**Crystals of space group Cmmm compared by formation energies**

For 9 crystals of space group Cmmm, the formation energies given here were computed with LDA, using VASP. No calculation lies behind the mean atomic mass, which is determined by the composition given in the formula.

```
crystal    mean atomic mass (u)  formation energy (eV/atom)
Pb3TeS2                  135.55                       -0.46
VCoTe4                   103.38                       -0.11
VCoSe4                    70.96                       -0.38
Al2NiCu                   44.05                       -0.38
VCoS4                     39.69                       -0.68
SiTeO4                    36.61                       -1.93
VRuO4                     36.00                       -2.11
Sc4AlInN6                 33.81                       -1.72
VCoO4                     28.98                       -2.13
```

At -0.11 eV/atom, the formation energy of VCoTe4 is the highest listed, whereas that of VCoO4, at -2.13 eV/atom, is the lowest. There is a broad tendency for the formation energy to follow the mean atomic mass, so that a higher mean atomic mass mostly comes with a higher formation energy. Compare Pb3TeS2 with VCoSe4. The former has the higher mean atomic mass, 135.55 u against 70.96 u, but its formation energy is lower, -0.46 eV/atom against -0.38 eV/atom. Averaged over the 3 crystals that contain oxygen, the formation energy is -2.06 eV/atom, against -0.62 eV/atom for the rest.